The table lists substitution energy and density of states near the Fermi level for 14 point defects in crystals that contain nitrogen. All values were calculated with PBEsol in VASP 6.6.1.

| crystal | crystal structure | defect | substitution energy (eV) | DOS within 0.4 eV of the Fermi level (states/eV per atom) |
|---|---|---|---|---|
| Ga6PN5 | P3m1 | O-doped, cell of 36 atoms | -0.7 | 0.11 |
| TiMoN2 | P3m1 | V-doped, cell of 32 atoms | -1.1 | 0.50 |
| Nb2MoN3 | P-6m2 | B-doped, cell of 24 atoms | 0.5 | 0.19 |
| TaMoN2 | P-3m1 | Sn-doped, cell of 36 atoms | 3.9 | 0.33 |
| ZrHfTiN3 | Imm2 | S-doped, cell of 30 atoms | 2.3 | 0.39 |
| Ta5NbN6 | Cm | Zr-doped, cell of 24 atoms | -1.2 | 0.10 |
| TaNbCN | R-3m | W-doped, cell of 32 atoms | 1.9 | 0.33 |
| HfN | zinc blende | B-doped, cell of 32 atoms | 2.9 | 0.32 |
| Cu2NF | P-4m2 | O-doped, cell of 32 atoms | -2.2 | 0.40 |
| Co3CuN | Pm-3m | B-doped, cell of 40 atoms | 1.2 | 1.11 |
| ZrHf3N4 | Pm-3m | O-doped, cell of 32 atoms | -1.0 | 0.30 |
| ZrHf2CN2 | P3m1 | Cl-doped, cell of 24 atoms | 2.2 | 0.29 |
| Nb2W2CN3 | Pm | Mn-doped, cell of 24 atoms | 0.4 | 0.20 |
| Ga3PN2 | P3m1 | Ge-doped, cell of 36 atoms | 1.0 | 0.11 |

The substitution energy varies without clear relation to the density of states near the Fermi level. The density of states near the Fermi level is highest for B-doped Co3CuN (1.11 states/eV per atom) and lowest for Zr-doped Ta5NbN6 (0.10 states/eV per atom). The defects carry no charge. Their energies assume atoms are exchanged with the pure elements.